### Crystals of space group I4/mmm: elastic constant C12, volume per atom and elastic constant C11

The table lists elastic constant C12, volume per atom and elastic constant C11 for 8 crystals of space group I4/mmm, calculated with PET-MAD-S 1.6 in UPET.

| crystal | C12 (GPa) | volume per atom (Å³) | C11 (GPa) |
|---|---|---|---|
| Zr2HfTi2N5 | 191.8 | 11.15 | 405.6 |
| Sc3AlN4 | 101.8 | 10.62 | 397.7 |
| YNi2Si2 | 57.8 | 14.78 | 234.0 |
| V2Ga | 151.1 | 13.75 | 185.6 |
| TaNb7 | 106.5 | 18.23 | 124.9 |
| BaRh2Sb2 | 32.6 | 25.23 | 97.5 |
| GaPb4 | 36.3 | 29.01 | 60.7 |
| Cd | 46.3 | 22.35 | 41.1 |

The elastic constant C11 and the volume per atom tend to move in opposite directions: a higher elastic constant C11 usually comes with a smaller volume per atom. An exception appears with Zr2HfTi2N5 (elastic constant C11 405.6 GPa, volume per atom 11.15 Å³) and Sc3AlN4 (elastic constant C11 397.7 GPa, volume per atom 10.62 Å³): the crystal with the higher elastic constant C11, Zr2HfTi2N5, has the larger volume per atom. The largest volume per atom in the table belongs to GaPb4, at 29.01 Å³. At the other end is Sc3AlN4, with 10.62 Å³.